Calculated lattice parameter a, Fermi velocity and Poisson's ratio for crystals of the Cu3Au type that contain copper

The rows hold 6 crystals of the Cu3Au type that contain copper. Their lattice parameter a, Fermi velocity and Poisson's ratio are calculated values, obtained with PBEsol in GPAW.

| crystal | a (Å) | mean Fermi velocity (×10⁵ m/s) | Poisson's ratio |
|---|---|---|---|
| Ni3Cu | 3.49 | 2.68 | 0.31 |
| CoCu3 | 3.55 | 2.27 | 0.36 |
| AlCu3 | 3.65 | 10.60 | 0.35 |
| InCu3 | 3.80 | 11.72 | 0.35 |
| CuPt3 | 3.85 | 4.04 | 0.36 |
| CuAu3 | 4.00 | 8.96 | 0.40 |

The Poisson's ratio of CuAu3 is the highest here, at 0.40. That of Ni3Cu is the lowest, at 0.31. Poisson's ratio and lattice parameter a go together, as a rule. A higher Poisson's ratio mostly comes with a larger lattice parameter a. One exception is CoCu3. Its Poisson's ratio is higher than that of InCu3, 0.36 against 0.35. Yet its lattice parameter a is smaller, 3.55 Å against 3.80 Å.